Using PW91 as implemented in SIESTA 5.4.2, we obtain the density, volume per atom and band gap of 11 crystals that contain calcium, shown in the table. The mean atomic mass follows from the formula alone and is not a result of the calculations.

```
crystal               structure  density (g/cm³)  mean atomic mass (u)  volume per atom (Å³)  band gap (eV)
CaBr2                      Pnnm            3.303                    67                 33.49            4.6
BaCaTi2O6                P4/mmm            4.954                    37                 12.37            1.8
CsCaF3         cubic perovskite            4.014                    46                 19.03            7.0
CaH2                       Pnma            1.970                    14                 11.83            3.0
SrCa2Ga3Ge3H3                R3            4.447                    50                 18.61            0.6
Ca2LiBiO4                P4/mmm            4.959                    45                 15.07            0.0
BaCaHf2O6                 I-42m            7.483                    63                 13.99            4.0
Ca2TiSiO6                 Fm-3m            3.982                    25                 10.51            2.4
SrCaPb2O6                P4/mmm            6.640                    64                 15.96            0.0
Ca2Sb                    I4/mmm            3.522                    67                 31.73            0.0
Sr2CaN2                  I4/mmm            3.595                    49                 22.48            0.0
```

- The volume per atom ranges from 10.51 Å³ for Ca2TiSiO6 to 33.49 Å³ for CaBr2.
- The data show a broad trend in which the volume per atom is larger where the mean atomic mass is higher.
- Compared with CsCaF3, BaCaHf2O6 has a higher mean atomic mass (63 u against 46 u) but a smaller volume per atom (13.99 Å³ against 19.03 Å³), contrary to the trend.
- Another exception involves SrCaPb2O6 and Sr2CaN2. The mean atomic mass of SrCaPb2O6 is higher, at 64 u compared with 49 u, but its volume per atom of 15.96 Å³ is smaller than the 22.48 Å³ of Sr2CaN2.
- Averaged over the 5 crystals that contain oxygen, the volume per atom is 13.58 Å³, compared with 22.86 Å³ for the rest.

Measured band gaps are usually larger than those that PW91 gives.